# Calcium-doped crystals: calculated distance to the site's neighbours and change in volume per atom

Listed below are 9 calcium-doped crystals, each with its distance to the site's neighbours and change in volume per atom as calculated with PBEsol in GPAW 26.7.0.

```
crystal   crystal structure                      defect  mean distance to neighbours (Å)  change in volume (%)
K2PtH4               I4/mmm  Ca-doped, cell of 28 atoms                             2.52                 −4.37
InAs            zinc blende  Ca-doped, cell of 32 atoms                             2.80                  1.42
BaCl2              fluorite  Ca-doped, cell of 24 atoms                             2.97                 −2.98
YGa3             Cu3Au type  Ca-doped, cell of 32 atoms                             2.98                  0.25
SrB6                  Pm-3m  Ca-doped, cell of 56 atoms                             3.06                 −0.40
BaAuAs             P6_3/mmc  Ca-doped, cell of 24 atoms                             3.38                 −2.05
SrGa2                P6/mmm  Ca-doped, cell of 24 atoms                             3.39                 −1.20
BaFe2As2             I4/mmm  Ca-doped, cell of 25 atoms                             3.61                 −2.28
Sr                      fcc  Ca-doped, cell of 27 atoms                             4.14                 −1.21
```

Here the change in volume per atom and the distance to the site's neighbours appear to vary independently of each other. Between Ca-doped K2PtH4 and Ca-doped Sr lies the full spread in distance to the site's neighbours, from 2.52 Å to 4.14 Å.